Calculations with r2SCAN in GPAW 26.7.0 gave the mean nearest-neighbour distance and density of 10 crystals of space group P2_1/m, which are listed here. The mean atomic mass in the table is taken from the chemical formula, not from the calculations.

```
crystal     mean atomic mass (u)  mean nearest-neighbour distance (Å)  density (g/cm³)
SnSO3                      39.75                                1.682            4.116
PbSO3                      57.45                                1.746            6.477
NaHS                       18.69                                1.769            1.839
MgCuO2                     29.96                                1.995            5.025
Si2GeP4                    36.10                                2.251            2.694
ZrHf2C3                    80.71                                2.329           10.539
TiTaSi4                    56.86                                2.501            6.481
HfTiSe4                    90.37                                2.619            6.806
TiTaNb2Re4                144.93                                2.715           15.148
NbBiTe4                   135.38                                2.857            7.179
```

The density ranges from 1.839 g/cm³ for NaHS to 15.148 g/cm³ for TiTaNb2Re4. Where the density is higher, the mean atomic mass is usually higher as well. The tendency does not hold for MgCuO2 and SnSO3. Although MgCuO2 has the higher density, 5.025 g/cm³ compared with 4.116 g/cm³, its mean atomic mass of 29.96 u is lower than the 39.75 u of SnSO3. The volume per atom of SnSO3 is 16.0 Å³, against 9.9 Å³ for MgCuO2. This is why SnSO3 is less dense than MgCuO2 even though its mean atomic mass is higher.